This table holds calculated minimum direct gaps for 9 crystals that contain germanium. The method was AM05, and the program was ABINIT. The crystal structures were relaxed beforehand with PBE. Mean atomic mass is a property of the formula, not an output of the calculations.

| crystal | minimum direct gap (eV) | mean atomic mass (u) |
|---|---|---|
| GeO2 (P3_121) | 3.301 | 35 |
| Ge3SnO8 (Cmmm) | 0.835 | 39 |
| Si2GeN4 (P2_1/m) | 3.611 | 26 |
| TiGeO3 (cubic perovskite) | 2.121 | 34 |
| GeO2 (I4_1/amd) | 2.466 | 35 |
| SiGeO4 (I-4) | 4.707 | 27 |
| HfGeO3 (cubic perovskite) | 1.854 | 60 |
| GeO2 (rutile) | 1.145 | 35 |
| ZrGeO3 (cubic perovskite) | 1.817 | 42 |

A higher mean atomic mass usually goes with a smaller minimum direct gap in this table. GeO2 (P3_121) goes against this. Its mean atomic mass is higher than that of TiGeO3 (35 u against 34 u). Yet its minimum direct gap is larger (3.301 eV against 2.121 eV). Only one element is swapped, moving down its group. The minimum direct gap shows no steady trend: TiGeO3 2.121 eV, ZrGeO3 1.817 eV, HfGeO3 1.854 eV.